Here we list Young's modulus and transverse speed of sound for 9 crystals that contain phosphorus. The calculations used SevenNet-l3i5+D3(BJ) and were run in SevenNet.

| crystal | structure | Young's modulus (GPa) | transverse speed of sound (km/s) |
|---|---|---|---|
| Sc2AsPO8 | I-4m2 | 189.5 | 4.3 |
| Al4GaP5 | I-4 | 108.4 | 3.9 |
| Al4GaAsP4 | I-4 | 103.2 | 3.6 |
| TaNbP2O10 | P4mm | 157.2 | 3.6 |
| GaAlP2 | P3m1 | 105.4 | 3.5 |
| AlIn3P2O10 | P1 | 98.1 | 2.8 |
| Al4SbAs2P | Amm2 | 72.8 | 2.8 |
| Zn2GePbP4 | I-4 | 62.6 | 2.1 |
| In4SbAs2P | Amm2 | 51.2 | 1.9 |

Among these crystals, the transverse speed of sound of Sc2AsPO8 is highest, at 4.3 km/s. The transverse speed of sound of In4SbAs2P is lowest, at 1.9 km/s. As a rule of thumb, a higher transverse speed of sound comes with a higher Young's modulus in this table. Some crystals do not follow it. One exception is Al4GaP5. It has a higher transverse speed of sound than TaNbP2O10 (3.9 km/s against 3.6 km/s), but its Young's modulus is lower (108.4 GPa against 157.2 GPa).